**Minimum direct gaps of crystals that contain indium**

The values in the table are computed ones: the minimum direct gaps of 11 crystals that contain indium, from TPSS runs in VASP 6.6.1. The crystal structures were relaxed beforehand with PBE, a different method from the one used for these values. The mean atomic mass is not a calculated property here. It is taken straight from the composition given by the formula. Whether a given crystal can be made is outside what these calculations reveal, and a few of those listed exist only on paper.

| crystal | structure | mean atomic mass (u) | minimum direct gap (eV) |
|---|---|---|---|
| Sr2TaInO6 | C2/m | 57 | 3.985 |
| Al2GaInO6 | R3 | 33 | 3.216 |
| NbInPb2O6 | Amm2 | 72 | 2.873 |
| Sc2InN3 | P-3m1 | 41 | 2.173 |
| Y2InN3 | P-3m1 | 56 | 2.022 |
| Al2Ga2InP5 | Imm2 | 46 | 1.452 |
| ScInN2 | C2/m | 47 | 1.267 |
| AlIn4AsP4 | Cm | 69 | 0.722 |
| AlGaIn2N4 | P3m1 | 48 | 0.459 |
| Ga2InB3N6 | P3m1 | 31 | 0.450 |
| AlIn4SbP4 | Cm | 73 | 0.165 |

In this table the mean atomic mass and the minimum direct gap show no clear relation to each other. The minimum direct gap spans the range from 0.165 eV for AlIn4SbP4 to 3.985 eV for Sr2TaInO6.